**Crystals of space group P6_3/mmc that contain oxygen: band gap, mean nearest-neighbour distance and density**

Using VASP 6.6.1 and LDA, the band gap, mean nearest-neighbour distance and density were calculated for 13 crystals of space group P6_3/mmc that contain oxygen. The results are tabulated below. The mean atomic mass requires no calculation beyond the chemical formula of each crystal. The band gaps obtained with LDA are, as a rule, smaller than measured band gaps.

| crystal | mean atomic mass (u) | band gap (eV) | mean nearest-neighbour distance (Å) | density (g/cm³) |
|---|---|---|---|---|
| SnO2 | 50 | 1.756 | 1.904 | 2.94 |
| RbLiO | 36 | 2.539 | 2.280 | 4.19 |
| CaMnO3 | 29 | 0.000 | 1.993 | 4.54 |
| CuScO2 | 35 | 2.344 | 1.870 | 4.77 |
| LiInO2 | 38 | 1.940 | 1.859 | 4.87 |
| AlCuO2 | 31 | 2.176 | 1.849 | 5.27 |
| LiNbO2 | 33 | 1.669 | 2.086 | 5.99 |
| ZnO | 41 | 1.030 | 1.952 | 6.16 |
| GaCuO2 | 41 | 1.187 | 1.862 | 6.47 |
| InCuO2 | 53 | 0.520 | 1.894 | 6.57 |
| GaInO2 | 54 | 0.000 | 2.046 | 7.30 |
| TaO2 | 71 | 0.000 | 2.058 | 9.79 |
| InAuO2 | 86 | 0.000 | 2.055 | 10.03 |

Taken as a whole, the entries with a larger band gap show a lower density in most cases. A case that does not fit is the comparison of GaCuO2 (band gap 1.187 eV, density 6.47 g/cm³) with CaMnO3 (band gap 0.000 eV, density 4.54 g/cm³), where the larger band gap is accompanied by a higher density. In the sequence AlCuO2 2.176 eV, GaCuO2 1.187 eV, InCuO2 0.520 eV, where a single element descends its group, each step reduces the band gap.